# Computed minimum direct gap, electron affinity and ionisation energy for a set of sheets that contain lead

Calculations with LDA in GPAW gave the minimum direct gap, electron affinity and ionisation energy of 9 sheets that contain lead, which the table reports. The crystal structures were relaxed beforehand with rev-vdW-DF2.

\begin{tabular}{lrrrr}
\hline
crystal & form & minimum direct gap (eV) & electron affinity (eV) & ionisation energy (eV) \\
\hline
PbSe & 3 layers & 0.9 & 3.857 & 4.71 \\
PbBi2Te4 & parallel, Te over Te & 0.9 & 4.693 & 5.47 \\
GePbPBr & single layer & 0.9 & 4.785 & 5.47 \\
Sn2PbO3 & 2 layers & 2.1 & 3.337 & 4.70 \\
PbI2 & 2 layers & 2.4 & 3.871 & 6.16 \\
PbBr2 & parallel, Br over Pb & 2.6 & 4.343 & 6.84 \\
CdPbBr4 & 2 layers & 3.0 & 4.115 & 6.84 \\
PbCl2 & turned 180°, Cl over Cl & 3.1 & 4.403 & 7.21 \\
PbSeO3 & 2 layers & 3.1 & 3.087 & 6.19 \\
\hline
\end{tabular}

Ordering the crystals by ionisation energy shows that the minimum direct gap is generally larger where the ionisation energy is higher. The tendency does not hold for PbBi2Te4 compared with Sn2PbO3. Although the ionisation energy of PbBi2Te4 is higher, at 5.47 eV against 4.70 eV, its minimum direct gap of 0.9 eV is smaller than the 2.1 eV of Sn2PbO3. In the table, the ionisation energy of PbCl2 (7.21 eV) is the highest, and that of Sn2PbO3 (4.70 eV) the lowest.